**Calculated values of density and mean nearest-neighbour distance across crystals of space group C2/m**

The table below lists the density and mean nearest-neighbour distance of 10 crystals of space group C2/m, calculated with PET-OMAD-S in UPET. The calculations do not produce the mean atomic mass, which is determined by the formula of each crystal.

| crystal | density (g/cm³) | mean atomic mass (u) | mean nearest-neighbour distance (Å) |
|---|---|---|---|
| Hf2Ru5N7 | 11.5 | 69 | 2.091 |
| In4Au | 9.1 | 131 | 2.943 |
| BaBiO3 | 8.0 | 79 | 2.261 |
| NbTe2 | 7.6 | 116 | 2.739 |
| Ge4Te2SeS | 5.9 | 82 | 2.775 |
| LiGaCo2O4 | 5.5 | 32 | 1.922 |
| MgZnO2 | 5.3 | 30 | 2.107 |
| Y2Sc5N7 | 4.9 | 36 | 2.245 |
| VWSn2S8 | 4.7 | 61 | 2.399 |
| Rb2LuYMg8Sb8 | 4.6 | 80 | 2.904 |

At 2.943 Å, the mean nearest-neighbour distance of In4Au is the largest in the set. At the other end, LiGaCo2O4 has a mean nearest-neighbour distance of 1.922 Å. As a rule, though not in every case, the mean atomic mass is higher where the mean nearest-neighbour distance is larger. Y2Sc5N7 and Hf2Ru5N7 go against this tendency. Y2Sc5N7 has the larger mean nearest-neighbour distance (2.245 Å against 2.091 Å), yet its mean atomic mass is lower (36 u against 69 u).

Whether each of these crystals can be made is not something this type of calculation can establish, and some exist only on paper.